The table lists the densities of states near the Fermi level of 20 crystals that contain titanium, calculated with SCAN in VASP. The structures used here were obtained from an earlier relaxation with r2SCAN. The mean atomic mass requires no calculation, as the formula determines it.

| crystal | structure | DOS within 0.2 eV of the Fermi level (states/eV per atom) | mean atomic mass (u) |
|---|---|---|---|
| TiTa5N3 | Cm | 0.29 | 110.5 |
| TiCuW | P4/nmm | 0.48 | 98.4 |
| ZrTiTa2Si2 | Amm2 | 0.79 | 92.9 |
| TiPtIr2Si4 | Pm | 0.45 | 92.5 |
| TiTa2WSi4 | Pmm2 | 0.41 | 88.2 |
| TiSnSe4 | Cmmm | 0.20 | 80.4 |
| TiNbW2Si4 | Pmm2 | 0.44 | 77.6 |
| Zr2HfTiN2 | Pm | 0.44 | 72.8 |
| TiCuMo | P4/nmm | 0.48 | 69.1 |
| HfTiSiC | R3m | 0.38 | 66.6 |
| TiVGe4 | F222 | 0.43 | 64.9 |
| TiVWC2 | R3m | 0.42 | 61.3 |
| TiAlBi2O6 | P4/mmm | 0.28 | 58.9 |
| ZrTiPd2Si4 | Pm | 0.27 | 58.0 |
| Ti5Se3S | Cm | 0.71 | 56.5 |
| Ti9Nb | P-6m2 | 1.10 | 52.4 |
| HfTi3N4 | R-3m | 0.37 | 47.3 |
| TiNiSi2 | Pmn2_1 | 0.34 | 40.7 |
| Ti5NbC2N2 | C2 | 0.58 | 38.4 |
| K2TiMoO6 | P4/mmm | 0.09 | 31.8 |

The density of states near the Fermi level and the mean atomic mass show no clear relation in this table. Averaged over the 3 crystals that contain niobium, the density of states near the Fermi level is 0.71 states/eV per atom. The remaining crystals average 0.40 states/eV per atom.